# Density, mean nearest-neighbour distance and band gap of crystals of three elements

The density, mean nearest-neighbour distance and band gap given below for 11 crystals of three elements were obtained from PBE+D2 calculations performed with ABINIT. Unlike the other columns, the mean atomic mass is obtained from the formula alone and not from the calculations.

```
crystal,structure,density (g/cm³),mean nearest-neighbour distance (Å),band gap (eV),mean atomic mass (u)
GaAlN2,P3m1,4.659,1.9168,2.76,31.18
Sc4GeTe7,P-3m1,5.506,2.8729,0.35,95.47
TiSiC2,P3m1,3.559,1.9195,1.07,24.99
MoTeSe,P6_3mc,7.330,2.6099,0.62,100.84
ZnCdTe2,P-4m2,5.770,2.6884,0.91,108.25
GaAlAs2,P3m1,4.567,2.4389,0.86,61.64
Na2HCl,R-3m,1.941,2.5333,4.21,20.61
MgCdTe2,P-4m2,4.786,2.7933,1.50,97.98
Li3NbS4,P-43m,1.876,2.3650,2.76,30.25
GaAlP2,P3m1,3.289,2.3491,1.50,39.66
B2PN,P-6m2,2.366,1.6821,0.00,16.65
```

- The mean nearest-neighbour distance and the mean atomic mass are positively correlated in this set, in that a larger mean nearest-neighbour distance usually goes together with a higher mean atomic mass.
- A comparison of Na2HCl and GaAlN2 runs against this tendency. Na2HCl has the larger mean nearest-neighbour distance of the two (2.5333 Å against 1.9168 Å), while its mean atomic mass (20.61 u) is lower than that of GaAlN2 (31.18 u).
- Replacing one element by the one below it in the same group raises the mean nearest-neighbour distance at every step: GaAlN2 1.9168 Å, GaAlP2 2.3491 Å, GaAlAs2 2.4389 Å.
- Across the table, the mean nearest-neighbour distance is largest for Sc4GeTe7 (2.8729 Å) and smallest for B2PN (1.6821 Å).